Below we give the band gaps for 18 crystals that contain aluminium, as calculated with PBEsol+D3(BJ) in GPAW. All calculations use structures that we first relax with PBEsol. We derive the mean atomic mass from each formula, independently of the calculations.

```
crystal        structure  band gap (eV)  mean atomic mass (u)
AlHS2               Pnma            2.8                 23.03
ZnAlSbTe             R3m            1.1                 85.43
Al2In3SbAs4           Cm            0.3                 81.99
Zn2AlGa3O8          R-3m            2.8                 35.35
AlGaB2N4            Amm2            3.0                 21.79
AlGaO3                Cm            3.1                 28.94
Al2GaSb2As         I-4m2            0.4                 73.69
Al2Ga2SbAs3           C2            0.8                 67.49
Al2GaAsP2          I-4m2            1.4                 43.43
Al2CdSe4             I-4            2.0                 68.89
AlIn2As3              Cm            0.3                 80.23
MgAl2Ga2CdO8        Imm2            2.7                 32.72
Al3InSbAs3            Cm            0.9                 67.79
Al3GaB2As6          P31m            0.5                 51.82
GaAlSb2               Cm            0.5                 85.06
Al2GaInSbAs3          P1            0.6                 73.13
AlGaIn2Bi2As2       Pmm2            0.0                111.77
AlGaSbAs             R3m            0.0                 73.35
```

- Averaged over the 3 crystals that contain oxygen, the band gap is 2.9 eV. The other crystals give a mean of 1.0 eV.
- A higher mean atomic mass mostly goes with a smaller band gap in this set.
- One exception is ZnAlSbTe: its mean atomic mass is higher than that of AlGaSbAs (85.43 u against 73.35 u), yet its band gap is larger (1.1 eV against 0.0 eV).

Such calculations cannot tell whether each crystal is accessible in practice. Some of the structures exist only on paper.